We calculated maximum atomic spin moment and gap between filled and empty levels for 11 point defects in crystals that contain nitrogen with revTPSS, running VASP 6.6.1. The values follow. Relaxation of the structures was done earlier, with r2SCAN.

```
crystal     crystal structure                                      defect  max. spin moment of an atom (μB)  gap between filled and empty levels (eV)
Si3Ge2SnN8                 Pm  Ge vacancy (site 2 of 2), cell of 27 atoms                               0.9                                      0.00
Mg2SiGeN4                 I-4                Si vacancy, cell of 39 atoms                               0.6                                      0.64
Si3Ge3N8                  P-6          N-on-Ge antisite, cell of 28 atoms                               0.4                                      0.48
SiGe2Sn3N8                 Pm                                     12.5% C                               0.4                                      0.29
Al3B4N7                   R3m                                     4.76% C                               0.3                                      0.08
Ta3NbN4O4                  Cm                                       25% C                               0.3                                      0.00
MgGeN2                   R-3m                  Ag-doped, cell of 28 atoms                               0.3                                      0.00
Si2N2O                 Cmc2_1                  Sb-doped, cell of 30 atoms                               0.2                                      0.63
Ti5SiN8                   I-4            N interstitial, cell of 29 atoms                               0.2                                      0.16
AlBN2                    P3m1                  Ge-doped, cell of 36 atoms                               0.2                                      0.23
ZnN2O6                   Pa-3                Zn vacancy, cell of 35 atoms                               0.1                                      0.00
```

Averaged over the 6 crystals that contain silicon, the gap between filled and empty levels is 0.37 eV, against 0.06 eV for the rest. In these data, gap between filled and empty levels does not follow maximum atomic spin moment in any clear way.